Computed mean nearest-neighbour distance and band gap for a set of crystals that contain oxygen

This table summarises the mean nearest-neighbour distance and band gap of 9 crystals that contain oxygen. Each value comes from a PBEsol calculation run in VASP.

```
crystal,mean nearest-neighbour distance (Å),band gap (eV)
MgMnO2 (P2_1/m),2.12,1.2
Sr3Ir2O7 (C2/m),2.11,0.0
SrO2 (I4_1/amd),2.11,0.0
CaHf2PbO6 (R3m),2.09,3.6
SrLaCuO4 (I4mm),2.09,0.0
Sr4Ta2AlGaO12 (P4/m),2.08,3.0
MgZn9Sn2O12 (P31m),2.00,0.0
WSnO4 (Pnna),1.91,0.9
CsSeO4 (I4_1/amd),1.90,0.0
```

At 2.12 Å, the mean nearest-neighbour distance of MgMnO2 is the largest in the set. At the other end, CsSeO4 has a mean nearest-neighbour distance of 1.90 Å. In this table, the mean nearest-neighbour distance and the band gap show no clear relationship.

The band gaps from PBEsol should be read as typically smaller than the measured ones. The calculations cannot confirm that all of these crystals can be made. Some have so far been described only on paper.